### Calculated elastic constant C12, density and minimum optical phonon frequency of crystals that contain hafnium

For 13 crystals that contain hafnium we list here the elastic constant C12, density and minimum optical phonon frequency, which were obtained from calculations with MACE-MPA-0, carried out in MACE. Unlike the other columns, the mean atomic mass requires no calculation of this kind, since it is fixed by the formula alone.

| crystal | structure | C12 (GPa) | density (g/cm³) | mean atomic mass (u) | min. optical phonon at Γ (cm⁻¹) |
|---|---|---|---|---|---|
| HfFe2C | Heusler | 143.2 | 11.085 | 76 | −363 |
| HfTa8AlC6 | P-6m2 | 209.5 | 13.687 | 108 | 28 |
| Zr2HfSnSe8 | I-4 | 51.0 | 6.260 | 93 | 32 |
| HfAlN | P31m | 125.0 | 9.329 | 73 | 59 |
| HfTa2Nb2N5 | I4mm | 327.6 | 11.852 | 80 | 61 |
| BaSrHfGeO6 | F-43m | 100.8 | 7.268 | 57 | 71 |
| HfTaO4 | R-3m | 198.8 | 11.022 | 71 | 77 |
| ZrHf2NbO8 | I-42m | 144.0 | 8.138 | 56 | 79 |
| Hf2NbCN2 | I4mm | 224.1 | 11.621 | 82 | 101 |
| HfNbCr2N2 | P4mm | 225.6 | 9.618 | 67 | 105 |
| HfCoNiSi2 | I-4m2 | 104.8 | 8.628 | 70 | 105 |
| HfNbSiC | R3m | 110.0 | 8.636 | 78 | 123 |
| Hf3MoC4 | Pm-3m | 148.4 | 11.790 | 85 | 137 |

The density broadly follows the elastic constant C12, so that crystals whose elastic constant C12 is higher tend to have a density that is higher too. Compare HfNbCr2N2 and Hf3MoC4. Although the elastic constant C12 of HfNbCr2N2 is higher (225.6 GPa against 148.4 GPa), its density (9.618 g/cm³) is lower than the 11.790 g/cm³ of Hf3MoC4. The elastic constants C12 range from 51.0 GPa for Zr2HfSnSe8 up to 327.6 GPa for HfTa2Nb2N5.

Where a phonon frequency in the table carries a negative sign, it denotes an imaginary mode, and such a mode shows that the crystal is not stable in the given structure.